Calculated density, transverse speed of sound and longitudinal speed of sound of crystals that contain platinum

For 14 crystals that contain platinum, the table gives the density, transverse speed of sound and longitudinal speed of sound as calculated with MACE-MPA-0 in MACE.

```
crystal        structure  density (g/cm³)  transverse speed of sound (km/s)  longitudinal speed of sound (km/s)
NiPt7               P2/m             19.4                             1.780                               4.117
AlAgPt2W12          P2/m             18.1                             2.275                               4.838
PtRh2                R32             15.2                             2.349                               4.760
Fe2Ni3Pt3           C2/m             13.7                             2.334                               4.731
NiPt3Si4            I4mm             11.4                             2.443                               5.014
VNiPt             P4/mmm             11.1                             1.389                               3.986
Ni12PdPt2           C2/m             11.0                             2.855                               5.481
Fe2Co2NiPt          Amm2             10.9                             2.727                               5.181
PdPtSiGe          Pmn2_1             10.6                             2.183                               4.463
Ga2Pt       antifluorite             10.2                             1.274                               3.302
ZrPtGe2             Pmma             10.1                             2.171                               4.303
Ni2PdPtGe4            Pm              9.6                             2.175                               4.380
Cu2PdPtO4           P2/m              8.9                             1.809                               4.209
Pt4Se3S5              Cm              7.4                             1.750                               3.409
```

In most cases, a crystal whose longitudinal speed of sound is higher also has a higher transverse speed of sound. Compare AlAgPt2W12 with PtRh2: the longitudinal speed of sound is 4.838 km/s and 4.760 km/s, so AlAgPt2W12 has the higher longitudinal speed of sound. The transverse speed of sound of AlAgPt2W12 (2.275 km/s) is nevertheless lower than that of PtRh2 (2.349 km/s). Highest value of transverse speed of sound: Ni12PdPt2, 2.855 km/s. Lowest value: Ga2Pt, 1.274 km/s.